The defect formation energy and maximum gap near the Fermi level given here for 9 nitrogen vacancies come from PBE calculations in CP2K 2026.2.

| crystal | crystal structure | defect | defect formation energy (eV) | max. gap near the Fermi level (eV) |
|---|---|---|---|---|
| Al3InN4 | Pm | N vacancy (site 3 of 4), cell of 31 atoms | 4.05 | 2.35 |
| Al2GaIn3N6 | P3m1 | N vacancy (next to 1 Al and 3 In), cell of 35 atoms | 1.58 | 0.62 |
| ScN | rock salt | N vacancy, cell of 31 atoms | −0.54 | 0.27 |
| Si3Ge3N8 | P-6 | N vacancy (next to 3 Ge), cell of 27 atoms | 2.63 | 1.53 |
| Mg2SiGeN4 | Pc | N vacancy (site 3 of 4), cell of 31 atoms | 4.00 | 1.79 |
| AlGa3In4N8 | P-4 | N vacancy (next to 1 Ga and 3 In), cell of 31 atoms | 1.61 | 1.12 |
| GaIn5N6 | P3m1 | N vacancy (site 2 of 6), cell of 35 atoms | 1.29 | 0.29 |
| Si2GeN4 | Pm | N vacancy (site 4 of 8), cell of 27 atoms | 4.23 | 1.27 |
| Al2Ga3InN6 | Cm | N vacancy (next to 1 Al, 1 Ga and 2 In), cell of 35 atoms | 2.36 | 2.21 |

The defect formation energy is highest for the N vacancy in Si2GeN4 and lowest for the N vacancy in ScN, at 4.23 eV and −0.54 eV. Where the maximum gap near the Fermi level is larger, the defect formation energy is mostly higher as well. The N vacancy in Al2Ga3InN6 and the N vacancy in Si2GeN4 run against the tendency. The N vacancy in Al2Ga3InN6 has the larger maximum gap near the Fermi level, 2.21 eV against 1.27 eV, yet the lower defect formation energy, 2.36 eV against 4.23 eV. The defect formation energy averages 3.62 eV among the 3 crystals that contain germanium and 1.73 eV among the others.

Defect energies are for neutral defects, with atoms exchanged with the pure elements.